For 6 crystals of space group Immm that contain nitrogen, the table gives the lattice parameter b and density of states near the Fermi level as calculated with r2SCAN in GPAW.

<table>
<tr><th>crystal</th><th>b (Å)</th><th>DOS within 0.2 eV of the Fermi level (states/eV per atom)</th></tr>
<tr><td>Hf3AlN2</td><td>5.26</td><td>0.28</td></tr>
<tr><td>Zr3CN2</td><td>4.62</td><td>0.28</td></tr>
<tr><td>Hf3BN2</td><td>4.61</td><td>0.20</td></tr>
<tr><td>Zr2Ti2NbN5</td><td>4.44</td><td>0.40</td></tr>
<tr><td>TaNb2N3</td><td>4.39</td><td>0.45</td></tr>
<tr><td>Ti2NbN3</td><td>4.30</td><td>0.40</td></tr>
</table>

The density of states near the Fermi level mostly decreases as the lattice parameter b increases: a larger lattice parameter b usually comes with a lower density of states near the Fermi level. The tendency does not hold for Hf3AlN2 and Hf3BN2. With a lattice parameter b of 5.26 Å, Hf3AlN2 exceeds Hf3BN2 (4.61 Å) in this respect, but its density of states near the Fermi level of 0.28 states/eV per atom is higher than that of Hf3BN2, which is 0.20 states/eV per atom. Of all crystals listed, TaNb2N3 shows the highest density of states near the Fermi level, at 0.45 states/eV per atom, while Hf3BN2 shows the lowest, at 0.20 states/eV per atom. For the 3 crystals that contain niobium, we find a mean density of states near the Fermi level of 0.42 states/eV per atom. The remaining crystals average 0.25 states/eV per atom.